### Young's modulus and longitudinal speed of sound of crystals that contain zinc

This table gathers calculated values of the Young's modulus and longitudinal speed of sound for 12 crystals that contain zinc. All of them come from MACE-MPA-0 calculations run in MACE.

| crystal | structure | Young's modulus (GPa) | longitudinal speed of sound (km/s) |
|---|---|---|---|
| ZnSiO3 | R3c | 318.0 | 8.535 |
| HfZn2SnO6 | P2_1/c | 215.5 | 6.168 |
| MgZn4CdO6 | Cmmm | 159.8 | 6.093 |
| MgZnSi2O6 | C2/c | 149.2 | 7.036 |
| MgZn4CdO6 | P2/m | 143.3 | 5.969 |
| Zn4CdO5 | Imm2 | 95.5 | 5.365 |
| MgZn3Cd2O6 | C2 | 84.9 | 5.230 |
| Zn6TeSO4 | Cm | 82.2 | 4.825 |
| Zn2CdHgS4 | Cm | 56.4 | 4.087 |
| ZnHgSe2 | Cm | 44.8 | 3.263 |
| ZnCd5Se4S2 | R3 | 41.9 | 3.611 |
| HfZnCu2Se4 | I-42m | 40.9 | 3.617 |

Among all entries, ZnSiO3 shows the highest Young's modulus and HfZnCu2Se4 the lowest Young's modulus, with values of 318.0 GPa and 40.9 GPa respectively. The two properties tend to move together: where the Young's modulus is higher, the longitudinal speed of sound is usually higher too. Not every pair fits the tendency. The Young's modulus of ZnHgSe2 (44.8 GPa) is higher than that of HfZnCu2Se4 (40.9 GPa), but the longitudinal speed of sound of ZnHgSe2, 3.263 km/s, is lower than the 3.617 km/s found for HfZnCu2Se4.